### Crystals of the WC type: calculated lattice parameter a and density

For 6 crystals of the WC type, the table shows the lattice parameter a and density. These were obtained from revPBE calculations in VASP 6.6.1.

| crystal | a (Å) | density (g/cm³) |
|---|---|---|
| AlRh | 2.9623 | 7.42 |
| AgIr | 2.7608 | 15.39 |
| NbN | 2.9692 | 8.04 |
| CoAg | 2.7351 | 9.22 |
| AlAg | 2.9835 | 6.49 |
| AgRu | 2.7636 | 10.76 |

- In most cases, a larger lattice parameter a goes with a lower density.
- The tendency fails for AgIr and CoAg. Of the two, AgIr has the larger lattice parameter a, with 2.7608 Å against 2.7351 Å. But the density of AgIr is higher: 15.39 g/cm³ against 9.22 g/cm³.
- AgIr and AgRu have nearly the same lattice parameter a, 2.7608 Å and 2.7636 Å. Their density differs clearly, 15.39 g/cm³ against 10.76 g/cm³.
- The lattice parameter a is largest for AlAg, with 2.9835 Å. It is smallest for CoAg, with 2.7351 Å.

Densities from revPBE are usually slightly too low. This is because the volumes are slightly larger than measured.